Calculated band gap, density and mean nearest-neighbour distance for crystals that contain caesium

For 12 crystals that contain caesium, the band gap, density and mean nearest-neighbour distance were calculated with AM05, using SIESTA. The results are given in the following table. The mean atomic mass in the table is not a result of the calculations. It follows directly from the chemical formula.

```
crystal              structure  band gap (eV)  density (g/cm³)  mean nearest-neighbour distance (Å)  mean atomic mass (u)
CsPbI3                    Cmcm          2.320            5.330                                3.344                 144.2
Cs3TlPb4Br12                Pm          2.781            5.200                                3.110                 119.5
CsBr                 rock salt          4.548            3.657                                3.642                 106.4
CsK2Bi                 Heusler          0.388            4.115                                3.804                 105.0
CsCdBr3       cubic perovskite          0.516            4.677                                3.012                  97.0
Cs4RbCa2As3             I4/mmm          0.364            3.988                                3.449                  92.2
CsGeBr3       cubic perovskite          0.501            4.359                                2.997                  89.1
Cs2TaAgS4                 Fddd          2.628            4.316                                2.639                  85.4
CsGeCl3       cubic perovskite          0.816            3.510                                2.861                  62.4
CsLiMoO4                 F-43m          4.331            3.318                                2.035                  42.8
CsNaSeO4                 P-3m1          3.076            3.821                                2.008                  42.7
CsLiCrO4                 F-43m          2.936            3.161                                1.927                  36.5
```

A larger mean nearest-neighbour distance mostly goes together with a higher mean atomic mass in this table. An exception is found in CsK2Bi and CsPbI3: the mean nearest-neighbour distance of CsK2Bi is larger (3.804 Å against 3.344 Å), but its mean atomic mass of 105.0 u is lower than the 144.2 u of CsPbI3. The largest mean nearest-neighbour distance in the table is that of CsK2Bi, at 3.804 Å, and the smallest is that of CsLiCrO4, at 1.927 Å.